The following table reports calculated values of the gap between filled and empty levels and outward shift of the neighbours for 10 point defects in crystals that contain oxygen, obtained at the PBEsol level in VASP 6.6.1.

| crystal | crystal structure | defect | gap between filled and empty levels (eV) | mean outward shift of neighbours (Å) |
|---|---|---|---|---|
| Mg3Zn2O5 | R-3m | Zn-on-Mg antisite (site 1 of 2), cell of 40 atoms | 2.36 | 0.025 |
| NiAs2O4 | P4_2/mbc | As vacancy, cell of 27 atoms | 0.12 | 0.079 |
| ZrGeO4 | I4_1/a | Ge vacancy, cell of 23 atoms | 0.25 | 0.175 |
| SiGeN2O | P2_1 | N vacancy (next to 1 Ge and 2 Si), cell of 29 atoms | 0.44 | −0.090 |
| WO3 | P4/mmm | O vacancy (site 2 of 2), −1% biaxial strain in the (001) plane, cell of 31 atoms | 0.00 | 0.135 |
| NaLiNb2O6 | R3 | Li-on-Na antisite, cell of 40 atoms | 3.17 | −0.080 |
| CsInO2 | P6_3/mmc | In vacancy, cell of 31 atoms | 0.00 | 0.293 |
| NiP2O6 | P-31m | O vacancy, cell of 26 atoms | 0.25 | −0.053 |
| ZrHfO4 | C2/m | Zr vacancy, cell of 35 atoms | 0.00 | 0.149 |
| MgZn2O3 | Immm | O vacancy (site 2 of 2), cell of 29 atoms | 1.91 | −0.078 |

The N vacancy in SiGeN2O has the smallest outward shift of the neighbours in the table, −0.090 Å, whereas that of the In vacancy in CsInO2, 0.293 Å, is the largest. On the whole, the gap between filled and empty levels and the outward shift of the neighbours move in opposite directions: where the gap between filled and empty levels is larger, the outward shift of the neighbours is usually smaller. One pair that goes against it is the Zn-on-Mg antisite in Mg3Zn2O5 and the N vacancy in SiGeN2O. Although the Zn-on-Mg antisite in Mg3Zn2O5 has the larger gap between filled and empty levels, 2.36 eV compared with 0.44 eV, its outward shift of the neighbours of 0.025 Å is larger than the −0.090 Å of the N vacancy in SiGeN2O.